Maximum atomic spin moment and formation energy across crystals of space group Pmmm

I ran 18 crystals of space group Pmmm through Quantum ESPRESSO at the PBE level. The table gives their maximum atomic spin moment and formation energy. The mean atomic mass is not a result of the runs. It comes from the formula.

```
crystal     max. spin moment of an atom (μB)  formation energy (eV/atom)  mean atomic mass (u)
TiNbV2O8                                1.06                      −2.562                    31
MnCo3                                   1.61                       0.109                    58
Fe3Ni7Pt2                               3.08                      −0.145                    81
TaNbV2O8                                1.34                      −2.466                    42
TiNbMo2O8                               0.17                      −2.287                    38
FeNi2Pt3                                3.08                      −0.157                   126
MnNi2Pt                                 3.51                      −0.143                    92
Mn2Fe3Ni7                               3.12                      −0.041                    57
TiTa2NbO8                               0.32                      −2.685                    53
MnFe2Ni                                 2.93                       0.052                    56
CrFeNi2                                 2.53                       0.009                    56
V3WO8                                   1.24                      −2.235                    39
MnFe2Co                                 2.58                       0.033                    56
Fe2Co3Ni3                               2.74                      −0.049                    58
MnCo4Pd2Pt                              3.34                       0.032                    87
SrCoSO                                  1.77                      −1.185                    49
MnNi4Pd2Pt                              3.52                      −0.064                    87
NbV2WO8                                 1.42                      −2.254                    42
```

TiNbMo2O8 has the smallest maximum atomic spin moment here, 0.17 μB. At the other end is MnNi4Pd2Pt, with 3.52 μB. There is a rough trend. A larger maximum atomic spin moment mostly comes with a higher mean atomic mass.

Compare MnFe2Ni with MnCo3. MnFe2Ni has a larger maximum atomic spin moment (2.93 μB against 1.61 μB). Its mean atomic mass, though, is lower: 56 u against 58 u. Another case is TaNbV2O8 against TiTa2NbO8. With 1.34 μB against 0.32 μB, TaNbV2O8 has the larger maximum atomic spin moment. Even so, its mean atomic mass is lower: 42 u for TaNbV2O8 and 53 u for TiTa2NbO8. The maximum atomic spin moment is almost equal for FeNi2Pt3 (3.08 μB) and Mn2Fe3Ni7 (3.12 μB). The mean atomic mass is not. It is 126 u for FeNi2Pt3 and 57 u for Mn2Fe3Ni7.